## Films that contain aluminium, with calculated mean nearest-neighbour distance, minimum direct gap and electron affinity

Calculations with PBEsol in GPAW 26.7.0 gave the mean nearest-neighbour distance, minimum direct gap and electron affinity of 8 films that contain aluminium, which are collected in the table.

| crystal | crystal structure | film | mean nearest-neighbour distance (Å) | minimum direct gap (eV) | electron affinity (eV) |
|---|---|---|---|---|---|
| BaAl2Te4(100) | I422 | 16.9 Å | 2.7597 | 1.669 | 3.727 |
| Al2SbP(11-20) | P3m1 | 8.2 Å | 2.4160 | 1.218 | 3.928 |
| AlInTeC(11-20) | R3m | 7.2 Å | 2.2025 | 0.562 | 4.219 |
| AlGa2As3(010) | Cm | 18.1 Å | 2.4530 | 0.975 | 4.223 |
| Al2AsP(11-20) | P3m1 | 5.9 Å | 2.3652 | 1.351 | 4.552 |
| AlInO3(11-20) | R3c | 5.2 Å | 1.9156 | 1.653 | 4.813 |
| AlGaS3(100) | C2/m | 22.7 Å | 2.2917 | 0.780 | 5.385 |
| AlIn2Cu3O6(100) | – | 14 Å, O at the surface | 1.8783 | 0.190 | 5.550 |

The data indicate that a smaller mean nearest-neighbour distance is usually found alongside a larger electron affinity. One departure from this concerns Al2AsP(11-20) and AlInTeC(11-20). Although the electron affinity of Al2AsP(11-20) is larger, at 4.552 eV against 4.219 eV, its mean nearest-neighbour distance is larger, at 2.3652 Å against 2.2025 Å. The largest mean nearest-neighbour distance in the table is that of BaAl2Te4(100), at 2.7597 Å, and the smallest is that of AlIn2Cu3O6(100), at 1.8783 Å.